This memo covers 10 crystals that contain tellurium. For each, formation energy and volume per atom were calculated with MACE-MPA-0, using MACE.

```
crystal    structure  formation energy (eV/atom)  volume per atom (Å³)
LiY3Te2S3      P-62m                      -1.353                39.250
Zn4Te3Se       P-4m2                      -0.537                28.294
Ba2CdTe3        Pnma                      -1.358                38.837
RhTe2           Pa-3                      -0.450                23.092
KNa3Te2O6        P-3                      -1.604                16.833
Zn4CdTeS4        R3m                      -0.668                23.137
HgCdTe2         Ima2                      -0.341                36.899
Zr6NiTe2       P-62m                      -0.567                21.031
GaAgTe2          R3m                      -0.236                32.424
NdSbTe        P4/nmm                      -1.198                30.201
```

There is no clear trend between the volume per atom and the formation energy here. The formation energy of GaAgTe2 is the highest in the set (-0.236 eV/atom). The formation energy of KNa3Te2O6 is the lowest (-1.604 eV/atom).